Here we look at 6 crystals of space group P4mm. For each one, the band gap, effective electron mass and mean nearest-neighbour distance were calculated with r2SCAN, using GPAW.

| crystal | band gap (eV) | electron mass (mₑ) | mean nearest-neighbour distance (Å) |
|---|---|---|---|
| BaTiO3 | 2.203 | 0.7 | 2.0907 |
| SnPbI2F2 | 2.072 | 0.4 | 2.7985 |
| SnPbO3 | 2.058 | 0.3 | 2.1345 |
| ZrSnO3 | 1.598 | 0.3 | 2.0830 |
| YScIn2N4 | 1.012 | 0.3 | 2.2661 |
| BaSrTi2O6 | 2.244 | 0.6 | 2.0833 |

In most cases, a crystal whose band gap is larger also has a larger effective electron mass. Not every pair follows this. The effective electron mass of BaSrTi2O6 (0.6 mₑ) is smaller than that of BaTiO3 (0.7 mₑ), even though BaSrTi2O6 has a larger band gap, 2.244 eV against 2.203 eV.